Below are 17 point defects in crystals that contain germanium with their change in volume per atom and distance to the site's neighbours, each calculated in MACE using MACE-MPA-0.

| crystal | crystal structure | defect | change in volume (%) | mean distance to neighbours (Å) |
|---|---|---|---|---|
| Sc5Ta5Ge6 | Pm | 16.7% Bi | 3.52 | 2.9748 |
| Si2GeSn | P-4m2 | 25% Al | 2.63 | 2.5915 |
| MoGe2 | I4/mmm | Bi-doped, cell of 27 atoms | 2.55 | 2.8539 |
| Si4Ge | Cm | In-doped, cell of 30 atoms | 1.98 | 2.5535 |
| GeSn | wurtzite | 5.56% Sb | 1.14 | 2.8113 |
| Si9Ge | Cm | Ga-doped, cell of 30 atoms | 0.73 | 2.4000 |
| Si3Ge4Sn | Pmm2 | 12.5% As | 0.14 | 2.5752 |
| Mo4Si3Ge5 | Pm | 10% As | 0.07 | 2.8198 |
| SiGe5 | P3m1 | 2.5% Ga | -0.02 | 2.4583 |
| Si7Ge3Sn2 | P3m1 | 4.76% P | -0.14 | 2.4813 |
| Si3Ge | Cm | 4.17% P | -0.77 | 2.3998 |
| Cu2GeSe3 | Imm2 | Si-doped, cell of 30 atoms | -0.77 | 2.3512 |
| Si5Ge6Sn | P3m1 | B-doped, cell of 48 atoms | -1.48 | 2.1838 |
| SiGe6 | R3m | B-doped, cell of 42 atoms | -1.64 | 2.1822 |
| CaGe2 | CdI2 type | Ti-doped, cell of 27 atoms | -1.79 | 2.7449 |
| Si4GeSnN8 | P1 | B-doped, cell of 28 atoms | -2.55 | 1.6602 |
| Si4GeC5 | Imm2 | 12.5% B | -3.39 | 1.7649 |

Across the table, distances to the site's neighbours and changes in volume per atom mostly rise together. Exceptions exist, among them Ti-doped CaGe2 and Ga-doped Si9Ge. The distance to the site's neighbours of Ti-doped CaGe2 is larger (2.7449 Å versus 2.4000 Å), while its change in volume per atom is smaller (-1.79 % versus 0.73 %).